The formation energy and effective hole mass in the following table were computed in GPAW with PBEsol, for 8 crystals that contain antimony. I added the mean atomic mass for comparison. It comes from the formula, not from the calculations.

| crystal | formation energy (eV/atom) | mean atomic mass (u) | hole mass (mₑ) |
|---|---|---|---|
| PbSbAsO6 (P312) | -1.38 | 56 | 0.635 |
| Pb2SbPO6 (Pmm2) | -1.37 | 66 | 1.403 |
| Al5SbAs2P2 (P1) | -0.41 | 47 | 0.412 |
| Co2SbAsSe2 (P2_1) | -0.39 | 79 | 0.426 |
| Al8Sb4As3P (R3m) | -0.25 | 60 | 0.201 |
| Al5Sb4P (Imm2) | -0.19 | 65 | 0.297 |
| Al2Ga2InSb5 (C2) | -0.12 | 92 | 0.082 |
| Al4BSb5 (Imm2) | 0.05 | 73 | 0.145 |

The effective hole mass ranges from 0.082 mₑ for Al2Ga2InSb5 to 1.403 mₑ for Pb2SbPO6. Crystals with a larger effective hole mass mostly have a lower formation energy. Compare Pb2SbPO6 and PbSbAsO6: the effective hole mass is larger for Pb2SbPO6 (1.403 mₑ, against 0.635 mₑ), but the formation energy is higher (-1.37 eV/atom, against -1.38 eV/atom).

One limitation is that calculations of this kind can't tell whether all these crystals can be made. Some of them have only been described on paper.